Computed band gaps of crystals that contain sodium

Calculations with rev-vdW-DF2 in CP2K 2026.2 gave band gaps for 9 crystals that contain sodium. The table collects the results. The crystal structures had been relaxed beforehand with PBE. The mean atomic mass is not a calculated result. It follows from the formula.

| crystal | mean atomic mass (u) | band gap (eV) |
|---|---|---|
| Na3HF2 (C2/m) | 18 | 4.183 |
| NaPS3 (C2/m) | 30 | 1.868 |
| BaNa2MgPNO8 (P3) | 27 | 4.392 |
| Na3Bi2PS6 (P-3m1) | 59 | 0.195 |
| NaAuSe (Cmme) | 100 | 1.737 |
| Na4Tl2SeC (R-3m) | 74 | 0.000 |
| NaLiC2 (C2/c) | 13 | 3.586 |
| NaCa2LaTi4O12 (P-42m) | 31 | 1.858 |
| Na3AsS4 (P-42_1c) | 34 | 1.405 |

At 4.392 eV, BaNa2MgPNO8 has the largest band gap in the table. At the other end stands Na4Tl2SeC, with 0.000 eV. The mean atomic mass and the band gap tend to move in opposite directions in this table.

One exception is BaNa2MgPNO8. Its mean atomic mass of 27 u exceeds the 13 u of NaLiC2. Its band gap, 4.392 eV, is nevertheless larger than the 3.586 eV of NaLiC2. Another departure from the tendency involves NaAuSe and Na3Bi2PS6. Of the two, NaAuSe has the higher mean atomic mass (100 u versus 59 u). Its band gap is larger, however, with 1.737 eV versus 0.195 eV for Na3Bi2PS6.